## Calculated volume per atom and formation energy of crystals of space group Cmmm that contain carbon

The table lists the volume per atom and formation energy of 11 crystals of space group Cmmm that contain carbon, calculated with PBE in VASP. The mean atomic mass column derives from the formula of each crystal, not from the calculations.

```
crystal      volume per atom (Å³)  formation energy (eV/atom)  mean atomic mass (u)
V2Ni3C6                      8.93                        0.72                 31.82
TiTaC                       13.64                       −0.64                 80.28
V4CN3                        8.83                       −0.88                 32.23
Nd2Co3B2C4                  10.29                       −0.08                 48.63
Er4Ni13C4                   12.73                       −0.36                 70.48
Li5Ni2Rh6C4                 10.99                        0.01                 48.09
Nb4CN3                      10.95                       −0.93                 53.21
HfTa4NbC6                   11.42                       −0.71                 88.94
Tb3Cr11C4                   12.63                        0.10                 60.93
Ta4CN3                      10.96                       −0.83                 97.23
HfTiC2                      12.13                       −0.07                 62.59
```

The table shows a tendency for the volume per atom to increase along with the mean atomic mass. Counter to this tendency, the volume per atom of Ta4CN3 (10.96 Å³) is smaller than that of Tb3Cr11C4 (12.63 Å³), even though the mean atomic mass of Ta4CN3 is higher (97.23 u vs 60.93 u). Replacing one element by the next heavier one in its group raises the volume per atom at each step: V4CN3 8.83 Å³, Nb4CN3 10.95 Å³, Ta4CN3 10.96 Å³. Among the 3 crystals that contain nitrogen, the mean volume per atom is 10.25 Å³, against 11.60 Å³ for all other entries.

Measured volumes are usually slightly smaller than those from PBE, so PBE densities are usually slightly too low.